For 10 crystals that contain sulfur, VASP 6.6.1 calculations at the MS2 level give the density, mean nearest-neighbour distance and minimum direct gap shown below. Unlike the other columns, mean atomic mass is taken from the formula rather than calculated.

```
crystal,structure,density (g/cm³),mean atomic mass (u),mean nearest-neighbour distance (Å),minimum direct gap (eV)
CuAgS,Cmcm,6.4,67.83,2.3122,0.448
HgPb5Te3S3,P3m1,6.4,142.96,2.8516,0.730
Cd4TeSeS2,Cm,5.3,90.04,2.6018,0.785
LiNbS3,R3c,3.4,39.21,2.3641,1.074
Cd2SeS,P-4m2,5.2,83.96,2.5793,1.119
CdS,zinc blende,4.7,72.23,2.5457,1.437
CdS,wurtzite,4.7,72.23,2.5456,1.518
Y2Tl2S3O,Pm,6.0,87.34,2.6131,2.010
SnS2,I-42d,3.5,60.94,2.4073,2.427
Mg5PbSe3S3,Cm,3.5,55.15,2.4996,2.660
```

A higher mean atomic mass tends to go with a larger mean nearest-neighbour distance. Compare CuAgS with Mg5PbSe3S3. With 67.83 u, CuAgS has the higher mean atomic mass (against 55.15 u), yet its mean nearest-neighbour distance of 2.3122 Å is smaller than the 2.4996 Å of Mg5PbSe3S3. Mean nearest-neighbour distance ranges from 2.3122 Å for CuAgS to 2.8516 Å for HgPb5Te3S3.